Elastic constant C13 and Poisson's ratio of crystals of two elements

Values for elastic constant C13 and Poisson's ratio of 16 crystals of two elements come from PBEsol calculations run in VASP 6.6.1.

```
crystal  structure  C13 (GPa)  Poisson's ratio
MgPt       WC type      102.0            0.356
Ti3Pd5      P4/mmm      135.7            0.388
Ta3Nb2      I4/mmm      154.0            0.367
VN        wurtzite      211.7            0.387
FePd       WC type      123.8            0.331
Zr5Se4        I4/m       60.4            0.296
Si3Sn          R3m       37.0            0.248
Rb3As     P6_3/mmc        4.4            0.320
BaSn2        P-3m1       25.3            0.277
LaN       P6_3/mmc       70.9            0.410
NbNi4         I4/m      196.9            0.343
RbO       P6_3/mmc       14.5            0.312
Ni3S2          R32       84.2            0.316
CaGe2    CdI2 type       32.8            0.274
Li3Ag       I4/mmm       26.8            0.324
NiPd        P4/mmm      182.4            0.327
```

The elastic constant C13 and the Poisson's ratio tend to move together: higher elastic constant C13, higher Poisson's ratio. One exception is NiPd. Its elastic constant C13 is higher than that of LaN (182.4 GPa vs 70.9 GPa), but its Poisson's ratio is lower (0.327 vs 0.410). LaN tops the table in Poisson's ratio with 0.410, while Si3Sn sits at the bottom with 0.248.